Each of the 15 crystals of 5 elements in the table was calculated with r2SCAN in the unnamed plane-wave code, and the columns give the band gap, density and volume per atom that came out.

```
crystal                band gap (eV)  density (g/cm³)  volume per atom (Å³)
TaV2MoCN3 (P3m1)                 0.0              9.3                   9.6
Hf2Ti2NbC4N (Imm2)               0.0              9.0                  11.2
Ti2Al2NiCu2Pt (P-4m2)            0.0              8.1                  13.6
LaNbAlPbO6 (P4/nmm)              0.0              7.6                  12.2
Lu3ScAl2Ga2O12 (R3)              5.3              7.5                  10.5
TaVSi2AsP (P4mm)                 0.0              7.4                  14.7
Sc4AlGaIn4N10 (Pm)               2.2              6.4                  11.4
Li2Pd2PtSN8 (C2/m)               0.0              6.3                  10.6
YSc2Ga2InN6 (Cm)                 1.8              6.2                  11.6
BaSrZrTiO6 (I-4)                 2.9              5.7                  13.4
AlGa3GeSb2Te (Cm)                0.6              5.1                  27.8
HfSiGe4Sn2O16 (P1)               3.7              4.2                  16.2
Al4GaInAs2P4 (C2)                1.8              3.6                  22.1
Mg2AlInP2O10 (P2_1)              4.5              3.2                  13.2
Na2LiTaSe3S (Cm)                 3.1              2.7                  38.8
```

Na2LiTaSe3S has the largest volume per atom in the table, at 38.8 Å³, and TaV2MoCN3 has the smallest volume per atom, at 9.6 Å³. Crystals with a larger volume per atom tend to have a lower density, though this is not a strict rule. Compare Ti2Al2NiCu2Pt with Li2Pd2PtSN8. Although Ti2Al2NiCu2Pt has a larger volume per atom (13.6 Å³ versus 10.6 Å³), its density is higher (8.1 g/cm³ versus 6.3 g/cm³). The atoms of Ti2Al2NiCu2Pt are heavier on average than those of Li2Pd2PtSN8 (66.32 u against 40.42 u). That is enough to make Ti2Al2NiCu2Pt denser, even though each atom takes up more room. Averaged over the 5 crystals that contain nitrogen, the volume per atom is 10.9 Å³. For the remaining crystals the average is 18.2 Å³.